# Table of density of states near the Fermi level and mean nearest-neighbour distance for crystals that contain nitrogen

The table lists density of states near the Fermi level and mean nearest-neighbour distance for 10 crystals that contain nitrogen, calculated with optPBE-vdW in VASP.

```
crystal,DOS within 0.2 eV of the Fermi level (states/eV per atom),mean nearest-neighbour distance (Å)
ZrTiW2N2 (Amm2),0.70,2.0688
ZrVW2N2 (Amm2),0.62,2.0397
TiMoN2 (R-3m),0.58,2.1293
Ta3MoN2 (P3m1),0.53,2.1740
Ta3VN2 (P3m1),0.52,2.1405
TiNbN2 (R-3m),0.45,2.1540
Ta3NbN2 (P3m1),0.44,2.1889
Ta2N (P-31m),0.36,2.1627
ZrN (rock salt),0.34,2.3050
La2BiN (P4/nmm),0.11,2.6424
```

Where the mean nearest-neighbour distance is larger, the density of states near the Fermi level is mostly lower. Compared with TiNbN2, Ta3MoN2 has the larger mean nearest-neighbour distance (2.1740 Å against 2.1540 Å), yet its density of states near the Fermi level of 0.53 states/eV per atom is higher than the 0.45 states/eV per atom of TiNbN2. ZrTiW2N2 has the highest density of states near the Fermi level (0.70 states/eV per atom), La2BiN the lowest density of states near the Fermi level (0.11 states/eV per atom).